This table gives calculated values, not measured ones: the density of states near the Fermi level and maximum atomic spin moment of 11 point defects in crystals that contain iron, obtained with PBE in VASP. A relaxation with PBEsol precedes these calculations and supplies the crystal structures.

| crystal | crystal structure | defect | DOS within 0.4 eV of the Fermi level (states/eV per atom) | max. spin moment of an atom (μB) |
|---|---|---|---|---|
| Fe3Ge | Cu3Au type | 25% As | 0.95 | 2.100 |
| NbFeO4 | Cmmm | N-doped, +2% biaxial strain in the (001) plane, cell of 24 atoms | 0.31 | 3.928 |
| Fe5Ni4Pt | P4/mmm | 10% Mn | 0.87 | 2.976 |
| FeNiP | P-62m | 16.7% As | 0.64 | 1.366 |
| FeSb3 | Im-3 | Bi-doped, cell of 32 atoms | 0.73 | 0.925 |
| LaFeSi | P4/nmm | La-on-Fe antisite, cell of 24 atoms | 0.84 | 0.735 |
| HfFe2 | cubic Laves | Zr-doped, cell of 24 atoms | 0.86 | 1.773 |
| FeNi2Ge | P4/mmm | 25% Bi | 0.89 | 2.115 |
| Fe3Co2Ni3 | P-4m2 | 16.7% Zn | 0.89 | 2.626 |
| LiFeP | P4/nmm | P vacancy, cell of 23 atoms | 0.50 | 1.651 |
| ZrFe2 | cubic Laves | Zr-on-Fe antisite, cell of 24 atoms | 1.00 | 1.638 |

N-doped NbFeO4 marks the lower end of the density of states near the Fermi level values with 0.31 states/eV per atom, and the Zr-on-Fe antisite in ZrFe2 the upper end with 1.00 states/eV per atom. Across these crystals, knowing the maximum atomic spin moment tells little about the density of states near the Fermi level.